Calculated density of states near the Fermi level, degree of spin polarisation near the Fermi level and maximum atomic spin moment of crystals of four elements

The table below lists the density of states near the Fermi level, degree of spin polarisation near the Fermi level and maximum atomic spin moment of 13 crystals of four elements, all calculated with LAK in VASP. We relaxed the structures with PBEsol first and then ran the calculations on them.

```
crystal	structure	DOS within 0.2 eV of the Fermi level (states/eV per atom)	degree of spin polarisation (%)	max. spin moment of an atom (μB)
Fe2Ni2Pd3Pt	Amm2	0.5	58	3.45
AlCoNiCu	I-4m2	0.6	49	1.72
InCo3NiCu3	P-6m2	0.7	64	1.94
SrCaRu2O6	I-42m	0.3	99	1.40
LaCrAsO	P4/nmm	0.2	10	2.70
Ti3Co3SiGe2	P-62m	0.5	13	1.22
CaMnFeBi2	I-4m2	0.7	53	3.69
VCrCN	P4/mmm	0.5	9	2.30
FeNiPdRh	Pmmm	0.4	29	3.37
Hf2CoNi3Si4	C222	0.4	2	1.17
TaFePb2O6	P4/mmm	0.0	33	4.18
Sr2FeCoO6	P4/mmm	0.3	39	3.27
TiAlCoIr	Pmmm	0.3	93	1.40
```

TaFePb2O6 comes out with the largest maximum atomic spin moment, at 4.18 μB, while Hf2CoNi3Si4 has the smallest maximum atomic spin moment, at 1.17 μB. In this table the density of states near the Fermi level and the maximum atomic spin moment do not seem to be related in any clear way. Looking at the 5 crystals that contain iron, their maximum atomic spin moment averages 3.59 μB. The other crystals average 1.73 μB.

Whether all of these crystals can be made is not something these calculations show, and a few of them exist only on paper.